The table below lists the minimum direct gap and electron affinity of 7 films with (11-20) faces, calculated with TPSS in VASP. For the structure relaxation, PBEsol was used, which is not the method behind the values shown here.

| crystal | crystal structure | film | minimum direct gap (eV) | electron affinity (eV) |
|---|---|---|---|---|
| Pb2SeS(11-20) | P3m1 | 10.4 Å | 0.589 | 3.92 |
| AlGaIn3As5(11-20) | R3m | 6.3 Å | 0.677 | 4.61 |
| CsKPtC2(11-20) | – | 10 Å, Cs at the surface | 0.924 | 0.87 |
| GaAlP2(11-20) | P3m1 | 5.8 Å | 1.511 | 4.54 |
| InGaZnO4(11-20) | R3m | 6.6 Å | 1.879 | 4.54 |
| Zn2SeS(11-20) | R3m | 5.8 Å | 2.441 | 3.57 |
| AlGaO3(11-20) | R3m | 6.2 Å | 2.585 | 4.25 |

No clear connection between the minimum direct gap and the electron affinity can be seen in this table.